We computed the outward shift of the neighbours and maximum shift of a host atom of 7 point defects in crystals that contain antimony at the LDA level in VASP, and the table gathers the values.

| crystal | crystal structure | defect | mean outward shift of neighbours (Å) | max. shift of a host atom (Å) |
|---|---|---|---|---|
| Al5GaSb6 | P3m1 | Sb vacancy (site 4 of 6), cell of 47 atoms | −0.507 | 1.09 |
| Al2InSb2As | I-4m2 | As vacancy, cell of 29 atoms | −0.332 | 0.55 |
| AlGaSbAs | Pm | Sb vacancy (site 2 of 2), cell of 31 atoms | −0.302 | 0.94 |
| Ga5SbAs4 | R3m | Ga vacancy (site 1 of 5), cell of 29 atoms | −0.260 | 0.32 |
| LiZnSb | P6_3mc | Sb vacancy, cell of 23 atoms | −0.149 | 0.53 |
| Al2GaSbAs2 | P3m1 | Al-on-Sb antisite, cell of 24 atoms | −0.059 | 0.12 |
| TiMnPd2Sb2 | R3m | Pd-on-Ti antisite, cell of 24 atoms | 0.131 | 0.14 |

At the top end of the outward shift of the neighbours values sits the Pd-on-Ti antisite in TiMnPd2Sb2 with 0.131 Å. At the bottom end is the Sb vacancy in Al5GaSb6 with −0.507 Å. Crystals with a larger maximum shift of a host atom tend to have a smaller outward shift of the neighbours, though not necessarily without exceptions. One exception is given by the Sb vacancy in AlGaSbAs and the As vacancy in Al2InSb2As: the maximum shift of a host atom is larger for the Sb vacancy in AlGaSbAs (0.94 Å) than for the As vacancy in Al2InSb2As (0.55 Å), while the outward shift of the neighbours is larger for the Sb vacancy in AlGaSbAs (−0.302 Å) than for the As vacancy in Al2InSb2As (−0.332 Å). The mean outward shift of the neighbours is −0.300 Å among the 4 entries that contain aluminium and −0.093 Å among those that do not.